**On the minimum direct gaps of crystals that contain niobium**

In the table that follows, 9 crystals that contain niobium are listed together with their minimum direct gaps, as calculated with B3LYP in VASP 6.6.1. The crystal structures had been relaxed beforehand with PBE. The mean atomic mass is included for comparison. It is obtained from the formula rather than from the calculations.

\begin{tabular}{lrr}
\hline
crystal & mean atomic mass (u) & minimum direct gap (eV) \\
\hline
Na2TaNbO6 (P4mm) & 41.58 & 4.127 \\
NbAlO4 (P-4m2) & 30.65 & 3.814 \\
ScNbO4 (P-4m2) & 33.64 & 3.708 \\
LaNbO4 (P-4m2) & 49.30 & 3.628 \\
LuNbO4 (P-4m2) & 55.31 & 3.618 \\
Na2TaNbO6 (P4/mmm) & 41.58 & 3.613 \\
Na2TaNbO6 (Fm-3m) & 41.58 & 3.543 \\
Li2NbBiO6 (Amm2) & 41.18 & 2.164 \\
NbCuO3 (R-3c) & 40.89 & 1.784 \\
\hline
\end{tabular}

At one end of the range lies Na2TaNbO6 (P4mm), with a minimum direct gap of 4.127 eV, and at the other end lies NbCuO3, with a minimum direct gap of 1.784 eV. Within this set of crystals, the minimum direct gap shows no evident dependence on the mean atomic mass. The crystals Na2TaNbO6 (P4mm) and Li2NbBiO6 have nearly the same mean atomic mass (41.58 u and 41.18 u), yet their minimum direct gaps differ clearly (4.127 eV and 2.164 eV).